Computed densities of crystals with the wurtzite structure

The following densities of 15 crystals with the wurtzite structure were calculated with the unnamed code at the PBE level. Unlike the other columns, the mean atomic mass follows directly from the formula.

| crystal | density (g/cm³) | mean atomic mass (u) |
|---|---|---|
| PbTe | 6.3 | 167.4 |
| GdN | 7.9 | 85.6 |
| AlN | 3.2 | 20.5 |
| CsTl | 5.2 | 168.6 |
| BeO | 3.0 | 12.5 |
| CoO | 5.0 | 37.5 |
| CaF | 2.2 | 29.5 |
| NbP | 5.2 | 61.9 |
| CdI | 4.6 | 119.7 |
| IrBi | 11.6 | 200.6 |
| TaN | 12.3 | 97.5 |
| InAs | 5.3 | 94.9 |
| MgSe | 3.2 | 51.6 |
| GaAs | 5.1 | 72.3 |
| SbP | 4.4 | 76.4 |

Among these crystals, the highest density belongs to TaN and the lowest density to CaF. A higher mean atomic mass generally goes with a higher density across these crystals.

The tendency does not hold for CsTl and GdN. With a higher mean atomic mass (168.6 u against 85.6 u), CsTl still has a lower density (5.2 g/cm³ against 7.9 g/cm³). The lower density of CsTl compared with GdN comes from looser packing, not from lighter atoms. The volume per atom is 53.5 Å³ against 18.1 Å³, which outweighs the heavier atoms of CsTl. CdI is also an exception: its mean atomic mass of 119.7 u is higher than the 61.9 u of NbP, yet its density of 4.6 g/cm³ is lower than that of NbP (5.2 g/cm³). CdI is less dense than NbP although its atoms are heavier. They take up more room, with a volume per atom of 43.1 Å³ against 19.7 Å³, and since density is mean atomic mass divided by volume per atom, this accounts for the difference. For the 3 crystals that contain nitrogen, the mean density comes to 7.8 g/cm³, while the other crystals give 5.1 g/cm³.